**Band gap and volume per atom of crystals of four elements**

Below, the band gap and volume per atom of 8 crystals of four elements are shown. These values were obtained from PBE calculations in VASP. The mean atomic mass was not calculated here. It is given by the chemical formula alone.

| crystal | structure | band gap (eV) | volume per atom (Å³) | mean atomic mass (u) |
|---|---|---|---|---|
| Ca2ScVO6 | P2_1/c | 0.0 | 11.853 | 27.2 |
| Mg2Cd3Te4Se | R3m | 0.6 | 34.113 | 97.5 |
| HfTaNb2C4 | Cmmm | 0.0 | 11.534 | 74.2 |
| Zr2Nb3CN4 | Immm | 0.0 | 11.460 | 52.9 |
| ZnCdPb6Se8 | P2/m | 0.5 | 28.073 | 128.3 |
| Ta3NbAs4O20 | Pm | 2.7 | 16.302 | 44.8 |
| Ba2HfTaO6 | P4/mmm | 0.0 | 14.361 | 73.0 |
| CsZr2InO6 | P4/mmm | 0.2 | 14.637 | 52.6 |

The volume per atom and the band gap tend to rise together. A larger volume per atom is mostly found with a larger band gap. One exception is Mg2Cd3Te4Se compared with Ta3NbAs4O20: Mg2Cd3Te4Se has the larger volume per atom of the two (34.113 Å³ against 16.302 Å³), yet its band gap is smaller (0.6 eV against 2.7 eV).